Volumes per atom, crystals that contain nickel

Calculated volumes per atom for 14 crystals that contain nickel. Method PBEsol, program VASP. The mean atomic mass needs no calculation and is given from the formula.

```
crystal    structure  volume per atom (Å³)  mean atomic mass (u)
NiTeSe          P3m1                 19.34                    88
LaNi2As2      I4/mmm                 16.76                    81
AlNi4Bi         Cmmm                 13.69                    78
NiGe3     Cu3Au type                 15.66                    69
In2Ni3S2        R-3m                 15.63                    67
Ni7Ge4         P-6m2                 12.02                    64
FeNi3     Cu3Au type                 10.63                    58
FeNi3          Fm-3m                 10.69                    58
TiNi       CsCl type                 13.11                    53
AlNi3           R-3m                 11.48                    51
AlNi3           Fmm2                 11.02                    51
Ni2P           P-62m                 10.77                    49
NiSi              Cm                 11.46                    43
YNiC2           Amm2                 11.80                    43
```

NiTeSe has the largest volume per atom in the table, 19.34 Å³. FeNi3 (Cu3Au type) has the smallest, 10.63 Å³. Crystals with a larger volume per atom mostly have a higher mean atomic mass as well. Exception: YNiC2 has the larger volume per atom (11.80 Å³ vs 10.63 Å³ for FeNi3 (Cu3Au type)), but its mean atomic mass is lower (43 u vs 58 u). Another exception: the volume per atom of AlNi3 (R-3m) is larger than that of FeNi3 (Fm-3m) (11.48 Å³ vs. 10.69 Å³), yet the mean atomic mass of AlNi3 (R-3m) is lower (51 u vs. 58 u). The volume per atom of Ni7Ge4 (12.02 Å³) is close to that of YNiC2 (11.80 Å³), but their mean atomic mass values are 64 u and 43 u.